**Log entry: maximum shift of a host atom, gap between filled and empty levels and maximum atomic spin moment of point defects in crystals that contain tantalum**

For 8 point defects in crystals that contain tantalum I ran r2SCAN calculations in VASP to get the maximum shift of a host atom, gap between filled and empty levels and maximum atomic spin moment. The values are in the table.

```
crystal    crystal structure                                      defect  max. shift of a host atom (Å)  gap between filled and empty levels (eV)  max. spin moment of an atom (μB)
TaFeSb          half-Heusler         Fe-on-Sb antisite, cell of 24 atoms                            0.1                                      0.00                               3.1
TaRuSb          half-Heusler         Ru-on-Sb antisite, cell of 24 atoms                            0.1                                      0.00                               0.6
KTaO3       cubic perovskite                Ta vacancy, cell of 39 atoms                            0.1                                      0.00                               0.5
Li2TaNbO6                 R3         Li-on-Ta antisite, cell of 40 atoms                            0.2                                      0.00                               0.9
YTaSi2O8                 I-4  Si vacancy (site 1 of 2), cell of 23 atoms                            0.2                                      0.92                               0.7
LuYTa2O8                  C2            H interstitial, cell of 25 atoms                            0.3                                      0.47                               0.5
TaAlO4                  C2/m                Al vacancy, cell of 35 atoms                            0.4                                      0.57                               0.7
TaCu3S4                P-43m            H interstitial, cell of 33 atoms                            0.5                                      0.64                               0.4
```

Crystals with a larger maximum shift of a host atom mostly have a larger gap between filled and empty levels as well, though not in every case. Compare the Al vacancy in TaAlO4 and the Si vacancy in YTaSi2O8. The maximum shift of a host atom of the Al vacancy in TaAlO4 is larger (0.4 Å against 0.2 Å), and still its gap between filled and empty levels is smaller (0.57 eV against 0.92 eV).